**Table of mean nearest-neighbour distance and product of resistivity and mean free path for crystals that contain rhodium**

This exercise uses 8 crystals that contain rhodium. Their mean nearest-neighbour distance and product of resistivity and mean free path come from calculations with PBEsol in GPAW.

```
crystal   structure  mean nearest-neighbour distance (Å)  resistivity × mean free path (×10⁻¹⁶ Ω m²)
Li2InRh       F-43m                               2.7020                                        10.6
TiAl2Rh        P3m1                               2.6274                                         9.9
LuRh3B        Pm-3m                               2.2373                                        11.9
PdRh           R-3m                               2.7087                                         3.9
PtRhMo2        P4mm                               2.6837                                         9.0
LaRhGe3        I4mm                               2.5714                                        19.7
AgRhRu2        P3m1                               2.6297                                         5.9
AgRh3    Cu3Au type                               2.7273                                         4.8
```

Sort the crystals by mean nearest-neighbour distance. The product of resistivity and mean free path then mostly falls. So a larger mean nearest-neighbour distance tends to mean a smaller product of resistivity and mean free path. Compare Li2InRh and AgRhRu2. The mean nearest-neighbour distance is larger for Li2InRh, 2.7020 Å against 2.6297 Å. Still, the product of resistivity and mean free path of Li2InRh is larger, 10.6 ×10⁻¹⁶ Ω m² against 5.9 ×10⁻¹⁶ Ω m². Compare Li2InRh with PdRh. The mean nearest-neighbour distance is almost equal, 2.7020 Å and 2.7087 Å. But the product of resistivity and mean free path is 10.6 ×10⁻¹⁶ Ω m² for Li2InRh and 3.9 ×10⁻¹⁶ Ω m² for PdRh.